**Calculated values: density, band gap, formation energy and volume per atom of crystals that contain bismuth**

This table gives calculated density, band gap, formation energy and volume per atom for 14 crystals that contain bismuth. The calculations used r2SCAN+D3(BJ) and were run in GPAW.

| crystal | structure | density (g/cm³) | band gap (eV) | formation energy (eV/atom) | volume per atom (Å³) |
|---|---|---|---|---|---|
| BiS | P-3m1 | 7.28 | 0.000 | -0.3931 | 27.50 |
| Bi8TeSe3 | P3m1 | 8.87 | 0.000 | -0.1563 | 31.77 |
| Bi4SeS | P-3m1 | 8.75 | 0.000 | -0.1903 | 29.96 |
| GeSnBi4Se8 | Cm | 7.03 | 0.169 | -0.3770 | 27.98 |
| In5BiTe9 | Cm | 6.64 | 0.302 | -0.3590 | 32.18 |
| Bi2Te3 | R-3m | 7.65 | 0.654 | -0.2638 | 34.75 |
| Bi2IBr | C2/m | 6.75 | 0.776 | -0.5933 | 38.41 |
| CuBiSCl2 | Cmcm | 5.84 | 0.783 | -0.7857 | 21.37 |
| In5BiSe9 | Cm | 6.32 | 1.011 | -0.6371 | 26.16 |
| Bi2TeS2 | R-3m | 7.05 | 1.369 | -0.3511 | 28.72 |
| In5BiS9 | Cm | 5.14 | 1.521 | -0.7731 | 23.08 |
| BiSI | Pnma | 6.56 | 2.118 | -0.6656 | 31.06 |
| KMgBiH6 | P3m1 | 3.37 | 2.747 | 0.0777 | 15.27 |
| NaBiF4 | R-3m | 5.80 | 4.979 | -2.6954 | 14.68 |

Values of the volume per atom extend from 38.41 Å³ in the case of Bi2IBr to 14.68 Å³ in the case of NaBiF4. In most cases, a crystal with a larger volume per atom than another also has the higher density of the two. Against this tendency, the density of Bi2IBr is lower than that of Bi4SeS, 6.75 g/cm³ as opposed to 8.75 g/cm³, even though Bi2IBr has the larger volume per atom of the two (38.41 Å³ as opposed to 29.96 Å³). For any crystal, dividing the mean atomic mass in u by the volume per atom in Å³ and multiplying by 1.6605 yields the density in g/cm³. A similar volume per atom, 31.77 Å³ for Bi8TeSe3 and 32.18 Å³ for In5BiTe9, does not imply a similar density here, since the values are 8.87 g/cm³ and 6.64 g/cm³. A mean volume per atom of 31.86 Å³ is found for the 4 crystals that contain tellurium, against 25.55 Å³ for all others in the table. In the series In5BiS9 23.08 Å³, In5BiSe9 26.16 Å³, In5BiTe9 32.18 Å³, where one element is replaced by the next one down in the same group, the volume per atom rises at each step.